Each of the 9 point defects in crystals that contain zinc in this table has its maximum shift of a host atom, outward shift of the neighbours and defect formation energy from a SevenNet-0 calculation run in SevenNet.

```
crystal      crystal structure                                                                      defect  max. shift of a host atom (Å)  mean outward shift of neighbours (Å)  defect formation energy (eV)
Mg2ZnO3                  P-3m1                                         Mg-on-Zn antisite, cell of 48 atoms                          0.030                                 −0.03                          −2.8
MgZnO2                  Pmn2_1  Zn-on-Mg antisite, +2% biaxial strain in the (001) plane, cell of 32 atoms                          0.037                                  0.02                           2.4
Mg3Zn5O8                  P3m1                           Zn-on-Mg antisite (site 2 of 3), cell of 48 atoms                          0.046                                  0.02                           2.4
ZnAu                 CsCl type                                                Zn vacancy, cell of 31 atoms                          0.102                                 −0.10                          −0.1
ZnCd5Te3Se3                 Cm                 Se-on-Te antisite (next to 3 Cd and 1 Zn), cell of 36 atoms                          0.146                                 −0.13                          −0.3
Y2ZnRh                  P4/mmm                                          Y-on-Zn antisite, cell of 32 atoms                          0.165                                  0.13                           1.5
ZnSnO3                     R32                                         Sn-on-Zn antisite, cell of 40 atoms                          0.260                                 −0.01                           1.0
ZnS                zinc blende                                                 S vacancy, cell of 31 atoms                          0.274                                  0.27                           3.6
Zn2SeS                      Cm                                   S vacancy (site 1 of 3), cell of 35 atoms                          0.619                                 −0.02                           3.6
```

Of all the crystals listed, the S vacancy in ZnS has the largest outward shift of the neighbours (0.27 Å) and the Se-on-Te antisite in ZnCd5Te3Se3 the smallest outward shift of the neighbours (−0.13 Å). As a rule, though not without exceptions, the defect formation energy is higher where the outward shift of the neighbours is larger. One pair that goes against it is the Y-on-Zn antisite in Y2ZnRh and the S vacancy in Zn2SeS. Although the Y-on-Zn antisite in Y2ZnRh has the larger outward shift of the neighbours, 0.13 Å compared with −0.02 Å, its defect formation energy of 1.5 eV is lower than the 3.6 eV of the S vacancy in Zn2SeS. The energies given are those of neutral defects, where atoms are exchanged with the pure elements.